Crystals that contain lanthanum: calculated band gaps

For 15 crystals that contain lanthanum, the table shows the band gaps. These were obtained from LDA calculations in VASP 6.6.1. All structures had first been relaxed with r2SCAN. Unlike the other columns, the mean atomic mass comes from the formula alone.

```
crystal                mean atomic mass (u)  band gap (eV)
LaZnAuBi2 (P3m1)                     163.84          0.000
La5Sn3I (P6_3/mcm)                   130.84          0.000
La7Sc (P-6m2)                        127.17          0.000
La5Sn3Cl (P6_3/mcm)                  120.68          0.000
La2In8Co (P4/mmm)                    114.12          0.000
LaAlSi (I4_1md)                       64.66          0.000
LaLuIn2O6 (I-42m)                     63.95          2.153
La2Lu2Y2O9 (P3m1)                     63.30          3.458
La4C4SO3 (Cm)                         56.98          2.438
LaNbO4 (P-4m2)                        49.30          1.294
La2Y2Sc2O9 (P3m1)                     45.97          2.722
K2La2Si3O10 (I4/mmm)                  35.31          2.456
LaCr2B6 (Immm)                        34.20          0.000
Na2La2Si3O10 (I4/mmm)                 33.41          2.577
Li2La2Si3O10 (I4/mmm)                 31.53          2.626
```

The table shows an inverse link. A larger band gap mostly comes with a lower mean atomic mass. The tendency fails for LaLuIn2O6 and LaCr2B6. Of the two, LaLuIn2O6 has the larger band gap, with 2.153 eV against 0.000 eV. But the mean atomic mass of LaLuIn2O6 is higher: 63.95 u against 34.20 u. The mean band gap is 2.466 eV for the 8 crystals that contain oxygen. It is 0.000 eV for the remaining crystals.